This memo covers 9 crystals of space group P-6m2 that contain antimony. Their net spin moment per atom and formation energy come from PBEsol calculations run in VASP and are given in the table that follows. The mean atomic mass follows from the formula, so it does not depend on the method used.

| crystal | net moment per atom (μB) | mean atomic mass (u) | formation energy (eV/atom) |
|---|---|---|---|
| Gd2GaAu2Sb | 2.36 | 150.0 | −0.807 |
| Eu2CuAgSb2 | 2.33 | 119.8 | −0.738 |
| Fe2SbTe | 0.57 | 90.3 | −0.035 |
| V2SbTe | 0.83 | 87.8 | −0.081 |
| Fe4Sb2TeSe | 0.62 | 84.2 | −0.027 |
| FeSbTe2S2 | 0.22 | 82.8 | −0.020 |
| LiIn3Fe6Sb3 | 0.88 | 80.9 | 0.024 |
| LiMn6In3Sb3 | 1.02 | 80.5 | 0.034 |
| Fe2SbSe | 0.58 | 78.1 | −0.036 |

The highest formation energy in the table belongs to LiMn6In3Sb3, and the lowest formation energy belongs to Gd2GaAu2Sb. Sorting by mean atomic mass and by formation energy gives broadly opposite orders, since crystals with a higher mean atomic mass tend to have a lower formation energy.

A counterexample: FeSbTe2S2 (mean atomic mass 82.8 u, formation energy −0.020 eV/atom) and Fe2SbSe (mean atomic mass 78.1 u, formation energy −0.036 eV/atom). The mean atomic mass of FeSbTe2S2 is higher, yet its formation energy is higher. For the 5 crystals that contain iron, the mean formation energy comes to −0.019 eV/atom. For all others it comes to −0.398 eV/atom.